**Change in volume per atom, maximum gap near the Fermi level and maximum atomic spin moment calculated for point defects in crystals that contain vanadium**

The following table summarizes the change in volume per atom, maximum gap near the Fermi level and maximum atomic spin moment of 9 point defects in crystals that contain vanadium, as calculated with VASP 6.6.1 at the r2SCAN level.

| crystal | crystal structure | defect | change in volume (%) | max. gap near the Fermi level (eV) | max. spin moment of an atom (μB) |
|---|---|---|---|---|---|
| HfVO4 | Pmn2_1 | W-doped, cell of 24 atoms | 3.06 | 0.86 | 1.67 |
| VCrO4 | Cmcm | 25% Mo | 2.06 | 1.17 | 2.97 |
| VAg3Se3S | R3m | Cl-doped, cell of 32 atoms | 2.15 | 0.57 | 1.28 |
| Mg2VBr6 | P-31m | 5.56% Se | -0.67 | 1.15 | 2.67 |
| LaVO4 | I4_1/amd | 4.17% N | 0.58 | 1.51 | 0.56 |
| YVO4 | I4_1/amd | Ru-doped, cell of 36 atoms | 0.95 | 1.39 | 0.69 |
| LiV2O5 | Pnma | Ti-doped, cell of 32 atoms | 0.20 | 1.64 | 0.94 |
| Sr3V2O8 | R-3m | Ti-doped, cell of 26 atoms | 1.34 | 3.62 | 0.24 |
| Mg2V2O7 | P-1 | 3.57% As | 1.61 | 1.13 | 0.99 |

Of all entries, Ti-doped Sr3V2O8 shows the largest maximum gap near the Fermi level (3.62 eV) and Cl-doped VAg3Se3S the smallest (0.57 eV). A tendency for the maximum gap near the Fermi level to be smaller in crystals whose maximum atomic spin moment is larger can be seen in the table. An exception is found for VCrO4 with 25% Mo and Cl-doped VAg3Se3S. The maximum atomic spin moment of VCrO4 with 25% Mo is larger (2.97 μB against 1.28 μB), yet its maximum gap near the Fermi level is larger (1.17 eV against 0.57 eV).